## Comparing band gaps among crystals of space group P4/mmm

The following table gives calculated values for the band gaps of 13 crystals of space group P4/mmm. The calculations were carried out in VASP with HSE06. These calculations start from crystal structures that had been relaxed with r2SCAN. The mean atomic mass given in the table is not a result of the calculations. It follows directly from the chemical formula.

| crystal | band gap (eV) | mean atomic mass (u) |
|---|---|---|
| BaCaHf2O6 | 5.205 | 63 |
| Sr2InPO6 | 1.574 | 42 |
| BaCaZr2O6 | 4.790 | 46 |
| NaLaTi2O6 | 3.396 | 35 |
| MgPbSeS | 0.000 | 86 |
| K2IBr | 5.175 | 71 |
| SrZr2PbO6 | 4.314 | 57 |
| SrNb2PbO6 | 0.000 | 58 |
| BaSrHf2O6 | 5.192 | 68 |
| La2MgTiO6 | 3.366 | 45 |
| Sr2Ti3PbO9 | 3.233 | 45 |
| LaYTi2O6 | 0.000 | 42 |
| ScInN2 | 1.547 | 47 |

The mean atomic mass does not follow the band gap in any clear way here. The 3 crystals that contain barium have a mean band gap of 5.062 eV, while the others have a mean of 2.260 eV.